### Computed substitution energy and maximum gap near the Fermi level for a set of boron-doped crystals

Listed here are 16 boron-doped crystals together with their substitution energy and maximum gap near the Fermi level, as calculated in VASP at the r2SCAN level.

| crystal | crystal structure | defect | substitution energy (eV) | max. gap near the Fermi level (eV) |
|---|---|---|---|---|
| CdGeAs2 | I-42d | B-doped, cell of 32 atoms | 1.28 | 0.3 |
| Si7Ge | Pm | B-doped, cell of 32 atoms | 0.79 | 0.4 |
| ZnCuAgSiTe4 | I-4 | B-doped, cell of 32 atoms | 1.21 | 0.5 |
| ZnGeAs2 | I-42d | B-doped, cell of 32 atoms | 1.16 | 0.8 |
| GaAlSb2 | I-42d | B-doped, cell of 40 atoms | 1.91 | 1.0 |
| Ag2GeS3 | Cmc2_1 | B-doped, cell of 36 atoms | 0.59 | 1.0 |
| CaC2 | C2/m | B-doped, cell of 24 atoms | 2.62 | 1.1 |
| Si4SnC5 | P3m1 | B-doped, cell of 40 atoms | 2.65 | 1.5 |
| Mg2ZnCdO4 | Pmm2 | B-doped, cell of 32 atoms | 0.92 | 1.6 |
| GaP | wurtzite | B-doped, cell of 36 atoms | 1.25 | 1.6 |
| SiC | Cm | B-doped, cell of 32 atoms | 1.91 | 2.0 |
| GeO2 | Pbcn | B-doped, cell of 24 atoms | 2.33 | 2.0 |
| BeAg2SiS4 | I-4 | B-doped, cell of 40 atoms | 1.95 | 2.7 |
| SiGeO4 | Cmmm | B-doped, cell of 48 atoms | 5.80 | 3.9 |
| Si3GeO8 | C2 | B-doped, cell of 48 atoms | 4.52 | 5.0 |
| MgSiO3 | Cmcm | B-doped, cell of 60 atoms | 5.17 | 5.1 |

Where the substitution energy is higher, the maximum gap near the Fermi level is usually larger too, although the relation is not strict. The tendency does not hold for B-doped CdGeAs2 and B-doped Ag2GeS3. Although B-doped CdGeAs2 has a higher substitution energy (1.28 eV, against 0.59 eV for B-doped Ag2GeS3), its maximum gap near the Fermi level of 0.3 eV is smaller than the 1.0 eV of B-doped Ag2GeS3. Likewise, B-doped GaAlSb2 has a higher substitution energy than B-doped Mg2ZnCdO4 (1.91 eV and 0.92 eV respectively), although its maximum gap near the Fermi level, 1.0 eV, is smaller than the 1.6 eV found for B-doped Mg2ZnCdO4. The maximum gap near the Fermi level is largest for B-doped MgSiO3, at 5.1 eV, and smallest for B-doped CdGeAs2, at 0.3 eV.

The defects are neutral, and their energies are for atoms exchanged with the pure elements.